**A table of crystals that contain ruthenium and their mean nearest-neighbour distance and density**

This table collects 16 crystals that contain ruthenium together with their mean nearest-neighbour distance and density. The values come from calculations with PET-OMAD-S, run in UPET. The mean atomic mass is worked out from the formula, not from the calculations.

| crystal | structure | mean atomic mass (u) | mean nearest-neighbour distance (Å) | density (g/cm³) |
|---|---|---|---|---|
| TaRu | R-3m | 141.0 | 2.6934 | 14.9 |
| TiTaNbRu3 | Amm2 | 104.2 | 2.6636 | 11.5 |
| PdRu | P-3m1 | 103.7 | 2.6622 | 12.4 |
| RuPb2 | rutile | 171.8 | 2.6619 | 11.1 |
| PtRu3 | Imm2 | 124.6 | 2.6431 | 15.1 |
| IrRu3 | Pmm2 | 123.9 | 2.6425 | 15.3 |
| RhRu | P2/m | 102.0 | 2.6130 | 12.7 |
| TaCo2Ru | P4/mmm | 100.0 | 2.6052 | 13.3 |
| Ti2Al3RhRu4 | P4mm | 68.4 | 2.5827 | 8.4 |
| LaRuGe3 | I4mm | 91.6 | 2.5458 | 7.8 |
| Al4CuRu | P4/mmm | 45.4 | 2.5107 | 4.6 |
| RuGe | C2/m | 86.8 | 2.4899 | 9.7 |
| CoNi2RuSi8 | Cmmm | 41.8 | 2.3257 | 5.2 |
| Ru2TeC | Pmn2_1 | 85.4 | 2.1415 | 9.4 |
| PdRuO2 | R-3m | 59.9 | 2.0088 | 8.9 |
| Ti2FeRuO6 | R3 | 34.9 | 1.9369 | 6.0 |

There is a tendency here: a larger mean nearest-neighbour distance usually goes along with a higher mean atomic mass. The trend is not followed by Al4CuRu and Ru2TeC. The mean nearest-neighbour distance of Al4CuRu is larger (2.5107 Å, against 2.1415 Å for Ru2TeC), while the mean atomic mass of Al4CuRu, at 45.4 u, is lower than the 85.4 u of Ru2TeC. For PdRu, the mean nearest-neighbour distance is 2.6622 Å and the mean atomic mass is 103.7 u. For RuPb2, the mean nearest-neighbour distance is close at 2.6619 Å, but the mean atomic mass is clearly different at 171.8 u. Of all the crystals in the table, TaRu has the largest mean nearest-neighbour distance, 2.6934 Å, and Ti2FeRuO6 has the smallest, 1.9369 Å.